For this exercise I calculated the formation energy and maximum atomic spin moment of 14 crystals that contain indium with PBE, running VASP, and collected the results in the table below.

\begin{tabular}{lrrr}
\hline
crystal & structure & formation energy (eV/atom) & max. spin moment of an atom (μB) \\
\hline
CsIn9Fe2 & Cmmm & 0.01 & 1.74 \\
SrInCo5 & R-3m & 0.13 & 1.72 \\
GaInCuO4 & R3m & -1.32 & 0.62 \\
Mn5In4Pd10Sb & R-3m & -0.36 & 3.95 \\
Lu12V3In2 & I4/mmm & -0.01 & 2.31 \\
Ti3InO6 & R3 & -2.48 & 0.90 \\
InFe2Co4Ge & R-3m & -0.06 & 2.88 \\
Sr2Mn3In4Pb & P-4m2 & 0.04 & 3.95 \\
Sr3V4In & I4/mcm & 0.70 & 0.00 \\
LaIn4Co4 & P6\_3/mmc & 0.05 & 0.00 \\
LuIn4Ni2 & Pnma & -0.26 & 0.00 \\
InCo6Ge6 & P6/mmm & -0.09 & 0.00 \\
GdInPb & P6\_3/mmc & -0.29 & 6.78 \\
Y12Cr6In & R-3 & 0.19 & 2.55 \\
\hline
\end{tabular}

The highest formation energy in the table belongs to Sr3V4In (0.70 eV/atom), the lowest to Ti3InO6 (-2.48 eV/atom). Among these crystals, knowing the maximum atomic spin moment tells me little about the formation energy. Among the 3 crystals that contain strontium, the formation energy averages 0.29 eV/atom. The remaining crystals average -0.42 eV/atom. Whether all of these crystals can be made is not something these calculations show. Some of them exist only on paper.